Results for crystals that contain sodium: formation energy and maximum atomic spin moment

We calculated the formation energy and maximum atomic spin moment of 10 crystals that contain sodium with PBE+U, using VASP 6.6.1, and collect the values below.

```json
[
  {"crystal": "Na2Fe2F7", "structure": "Imm2", "formation energy (eV/atom)": -2.798, "max. spin moment of an atom (μB)": 4.4},
  {"crystal": "Na2MnNiF7", "structure": "Imma", "formation energy (eV/atom)": -2.766, "max. spin moment of an atom (μB)": 3.8},
  {"crystal": "NaCo2AgO3", "structure": "C2/c", "formation energy (eV/atom)": -1.105, "max. spin moment of an atom (μB)": 2.6},
  {"crystal": "NaMnFeF6", "structure": "P321", "formation energy (eV/atom)": -2.884, "max. spin moment of an atom (μB)": 4.7},
  {"crystal": "NaZrMnO4", "structure": "Imma", "formation energy (eV/atom)": -2.765, "max. spin moment of an atom (μB)": 3.9},
  {"crystal": "Na2MnFeF6", "structure": "P4/mbm", "formation energy (eV/atom)": -2.836, "max. spin moment of an atom (μB)": 4.7},
  {"crystal": "Na3Cr6Ag2O12", "structure": "P-1", "formation energy (eV/atom)": -1.971, "max. spin moment of an atom (μB)": 3.0},
  {"crystal": "Na3Cr6O13", "structure": "C2/m", "formation energy (eV/atom)": -1.997, "max. spin moment of an atom (μB)": 2.8},
  {"crystal": "NaTlNiO2", "structure": "P2_1/c", "formation energy (eV/atom)": -1.056, "max. spin moment of an atom (μB)": 1.8},
  {"crystal": "NaVRhO4", "structure": "Pnma", "formation energy (eV/atom)": -1.924, "max. spin moment of an atom (μB)": 1.3}
]
```

Crystals that contain iron (3 in the table) reach a mean maximum atomic spin moment of 4.6 μB, compared with 2.7 μB for the rest. As the maximum atomic spin moment grows, the formation energy tends to fall, though not in every case. An exception appears between NaCo2AgO3 (maximum atomic spin moment 2.6 μB, formation energy -1.105 eV/atom) and NaVRhO4 (maximum atomic spin moment 1.3 μB, formation energy -1.924 eV/atom). The maximum atomic spin moment is larger for NaCo2AgO3, but its formation energy is higher.